The substitution energy and density of states near the Fermi level in this table come from rVV10 calculations in VASP 6.6.1 and cover 10 antimony-doped crystals that contain selenium.

```
crystal     crystal structure                      defect  substitution energy (eV)  DOS within 0.4 eV of the Fermi level (states/eV per atom)
NbWSe4                  P-6m2  Sb-doped, cell of 24 atoms                      3.69                                                      0.292
TaWSe3S                  P3m1  Sb-doped, cell of 24 atoms                      3.33                                                      0.480
TaMo4Se10                  P1  Sb-doped, cell of 30 atoms                      3.11                                                      0.302
TaNbPdSe6                  Cm  Sb-doped, cell of 45 atoms                      1.40                                                      0.280
VSe2                CdI2 type  Sb-doped, cell of 27 atoms                      1.15                                                      0.696
Hf3TaTeSe7               P3m1  Sb-doped, cell of 48 atoms                      1.05                                                      0.213
NbSnSeS3                   Cm  Sb-doped, cell of 36 atoms                      0.90                                                      0.279
SnPbTeSe2                 R3m  Sb-doped, cell of 35 atoms                      0.76                                                      0.489
W2Mo2Te7Se                 Pm  Sb-doped, cell of 24 atoms                      0.73                                                      0.364
PtSnSe4                 P-3m1  Sb-doped, cell of 24 atoms                      0.57                                                      0.286
```

I see no clear relation between density of states near the Fermi level and substitution energy in this table.

The defect energies assume neutral defects and atoms taken from or given to the pure elements.